This table covers 11 crystals of space group Pmmm that contain nickel. For each crystal it gives the lattice parameter a, formation energy and shear modulus. The values come from calculations with SevenNet-0 in SevenNet.

| crystal | a (Å) | formation energy (eV/atom) | shear modulus (GPa) |
|---|---|---|---|
| Ni3Pd | 2.6350 | 0.0685 | 52.10 |
| Co2NiPd | 2.6033 | 0.0966 | 65.43 |
| MnCoNi2 | 2.5060 | 0.0228 | 46.17 |
| Fe2NiPt | 2.6421 | −0.0672 | 61.36 |
| CoNi2Pt | 2.6186 | −0.0175 | 69.72 |
| MnCoNiPt | 3.6971 | −0.1162 | 54.02 |
| Ni2PdPt | 2.7194 | −0.0439 | 63.18 |
| FeNiPdPt | 3.7021 | −0.1090 | 57.02 |
| NiCuPdSb | 3.7999 | −0.1877 | 18.04 |
| Fe2Ni5Rh | 3.5597 | −0.0121 | 56.74 |
| MnFeCoNi5 | 3.6389 | −0.0278 | 57.84 |

The highest formation energy in the table belongs to Co2NiPd, at 0.0966 eV/atom. The lowest belongs to NiCuPdSb, at −0.1877 eV/atom. Crystals with a higher formation energy mostly have a smaller lattice parameter a. The tendency does not hold for Fe2Ni5Rh and Fe2NiPt. The formation energy of Fe2Ni5Rh is −0.0121 eV/atom, that of Fe2NiPt is −0.0672 eV/atom. The lattice parameter a of Fe2Ni5Rh is 3.5597 Å, that of Fe2NiPt is 2.6421 Å, so it is larger for Fe2Ni5Rh.